For 12 films that contain hafnium I calculated the surface energy and minimum direct gap with r2SCAN in GPAW. The results are in the table that follows.

| crystal | crystal structure | film | surface energy (J/m²) | minimum direct gap (eV) |
|---|---|---|---|---|
| HfTiS4(010) | Cmmm | 16.8 Å | 0.260 | 0.36 |
| HfSiC2(11-20) | R3m | 9.9 Å | 1.513 | 1.17 |
| HfSnS4(110) | Imma | 7.8 Å | 0.464 | 1.23 |
| ZrHfS4(100) | I-4m2 | 10.1 Å | 0.335 | 1.75 |
| ZrHfTi2O8(100) | Imm2 | 10.1 Å | 1.063 | 2.11 |
| HfSnO4(010) | Pnc2 | 9.8 Å | 2.144 | 2.97 |
| HfTiO4(010) | P2_12_12 | 7.6 Å | 1.519 | 2.99 |
| ZrHfO4(110) | I4_1/a | 5.4 Å | 1.876 | 3.33 |
| Hf2N2O(001) | C2/c | 7.2 Å | 1.553 | 3.53 |
| HfSiO4(100) | P-42_1m | 6.7 Å | 0.768 | 4.04 |
| MgHf2O5(001) | Cmcm | 10.4 Å | 1.920 | 4.40 |
| HfO2(110) | I4_1/amd | 8.4 Å | 1.896 | 4.45 |

I see a tendency for the minimum direct gap to follow the surface energy: where the surface energy is higher, the minimum direct gap is mostly larger too. I find that HfSnO4(010) and HfSiO4(100) break the tendency. HfSnO4(010) has the higher surface energy (2.144 J/m² to 0.768 J/m²), while its minimum direct gap, 2.97 eV, is smaller than that of HfSiO4(100), 4.04 eV. The 3 crystals that contain sulfur have a mean surface energy of 0.353 J/m². For the others the mean is 1.584 J/m².